Crystals of space group P6/mmm: density of states near the Fermi level, minimum optical phonon frequency and volume per atom

For 12 crystals of space group P6/mmm, the density of states near the Fermi level, minimum optical phonon frequency and volume per atom were calculated with PBEsol, using the unnamed plane-wave code. The values are given in the table below.

| crystal | DOS within 0.2 eV of the Fermi level (states/eV per atom) | min. optical phonon at Γ (cm⁻¹) | volume per atom (Å³) |
|---|---|---|---|
| ThAu2 | 0.61 | 65.88 | 21.9 |
| ThZn2 | 1.00 | 111.14 | 20.6 |
| LaAl3Pd2 | 0.46 | 112.92 | 18.2 |
| LaIr3Ge2 | 0.34 | 47.88 | 17.4 |
| NbAu2 | 0.31 | 58.05 | 16.8 |
| GaIr3Ge2 | 0.46 | −129.57 | 16.8 |
| In2Ni3Sb | 0.67 | 59.93 | 16.8 |
| Ni3AuSn2 | 0.59 | 34.68 | 16.4 |
| YPt6B2 | 0.29 | 75.24 | 16.1 |
| TiGa2 | 0.89 | 67.99 | 15.3 |
| LuRh3B2 | 0.38 | 70.02 | 12.7 |
| ZrCo3B2 | 0.55 | 148.63 | 10.0 |

The highest minimum optical phonon frequency in the table is found for ZrCo3B2 (148.63 cm⁻¹), the lowest for GaIr3Ge2 (−129.57 cm⁻¹). In this set of crystals, the volume per atom shows no clear dependence on the minimum optical phonon frequency. The phonon frequencies are tabulated with imaginary values written as negative numbers. Any such value indicates that the structure is not stable in its present form.